### Crystals of space group Cmmm and their band gaps

The table holds calculated band gaps. It covers 7 crystals of space group Cmmm. The calculations used HSE06+D3(BJ) in the unnamed plane-wave code. Before these calculations, the structures were relaxed with PBEsol. Mean atomic mass comes from the chemical formula alone, not from the calculations.

| crystal | band gap (eV) | mean atomic mass (u) |
|---|---|---|
| SnSiO4 | 4.037 | 35.1 |
| RbKAl2Br8 | 3.381 | 68.1 |
| TiGeO4 | 2.922 | 30.7 |
| RbKAl2H8 | 3.379 | 15.5 |
| GeSnO4 | 2.840 | 42.6 |
| ZrSnO4 | 3.903 | 45.7 |
| RbKAl2Cl8 | 5.098 | 38.5 |

The band gap does not predict the mean atomic mass here. No clear tendency is visible. RbKAl2Cl8 has the largest band gap in the table, 5.098 eV. GeSnO4 has the smallest band gap, 2.840 eV.